# Point defects in crystals that contain tin: calculated outward shift of the neighbours and defect formation energy

For 11 point defects in crystals that contain tin, the outward shift of the neighbours and defect formation energy were determined by calculation. The method was r2SCAN and the code was the unnamed code.

```
crystal     crystal structure                                                       defect  mean outward shift of neighbours (Å)  defect formation energy (eV)
SnPb4TeSe4                 Cm                   Pb vacancy (site 4 of 4), cell of 29 atoms                                 0.138                           1.8
Ba3Sn2PbO9              P-3m1                   Ba vacancy (site 2 of 2), cell of 29 atoms                                 0.062                          10.3
SiGe2Sn                  P3m1  Ge-on-Si antisite (next to 1 Ge and 3 Si), cell of 32 atoms                                 0.040                          -0.1
Ba2ZrSnO6              P4/mmm                   O vacancy (next to 2 Zr), cell of 29 atoms                                -0.005                           7.1
NiCuAgSn               P2_1/m                                 Cu vacancy, cell of 31 atoms                                -0.037                           0.0
CuPd2Sn                P4/mmm                                 Sn vacancy, cell of 31 atoms                                -0.049                           1.6
CdSn3Se4                 R-3m            Cd-on-Sn antisite (site 2 of 2), cell of 32 atoms                                -0.091                          -0.4
Si3Ge3SnC                Pmm2                                  C vacancy, cell of 31 atoms                                -0.095                           0.7
Ge3SnTe3Se                 Pm            Se-on-Te antisite (site 1 of 3), cell of 32 atoms                                -0.107                          -0.2
Sn4TeS7                     –            Sn vacancy (next to 6 S), sheet, cell of 35 atoms                                -0.249                           4.1
Si4Ge5Sn                  R3m                   Ge vacancy (site 2 of 5), cell of 29 atoms                                -0.621                           3.0
```

No clear relationship between the defect formation energy and the outward shift of the neighbours emerges from this table. The defect formation energy is highest for the Ba vacancy in Ba3Sn2PbO9, at 10.3 eV, and lowest for the Cd-on-Sn antisite in CdSn3Se4, at -0.4 eV.